Point defects in crystals that contain lead: change in volume per atom, substitution energy and distance to the site's neighbours

The table below lists the change in volume per atom, substitution energy and distance to the site's neighbours of 11 point defects in crystals that contain lead, calculated with PET-OMAD-S in UPET.

| crystal | crystal structure | defect | change in volume (%) | substitution energy (eV) | mean distance to neighbours (Å) |
|---|---|---|---|---|---|
| MgPb2 | P-6m2 | Sb-doped, cell of 24 atoms | -0.4 | -0.1 | 3.3022 |
| CdPbTeSe | R3m | Br-doped, cell of 28 atoms | 0.1 | -1.0 | 3.1717 |
| In4Sn3Pb | I-42m | Bi-doped, cell of 32 atoms | 0.0 | -0.2 | 3.1372 |
| Pb2SeS | P4/mmm | As-doped, +0.75% biaxial strain in the (001) plane, cell of 32 atoms | -0.2 | 1.3 | 2.9467 |
| HgSn2Pb3Se6 | P-1 | Au-doped, cell of 36 atoms | -1.2 | 1.4 | 2.9211 |
| CdPbSe2 | R-3m | Ag-doped, cell of 28 atoms | -2.5 | 1.2 | 2.8991 |
| Pt3Pb | Cu3Au type | Sb-doped, cell of 32 atoms | -0.3 | -0.3 | 2.8421 |
| Ga4SiPb | R3m | Cd-doped, cell of 24 atoms | -1.5 | -0.1 | 2.8342 |
| LiBe2GePb | P4/nmm | As-doped, cell of 30 atoms | 0.7 | -0.1 | 2.3630 |
| PbS2 | I4/mcm | As-doped, cell of 24 atoms | 0.7 | 0.7 | 2.2536 |
| PbO2 | Pnma | Sn-doped, cell of 24 atoms | -1.6 | -2.3 | 2.1740 |

No clear connection between the substitution energy and the change in volume per atom can be seen among these crystals. Each defect is taken as neutral, and its energy is computed for atoms exchanged with the pure elements.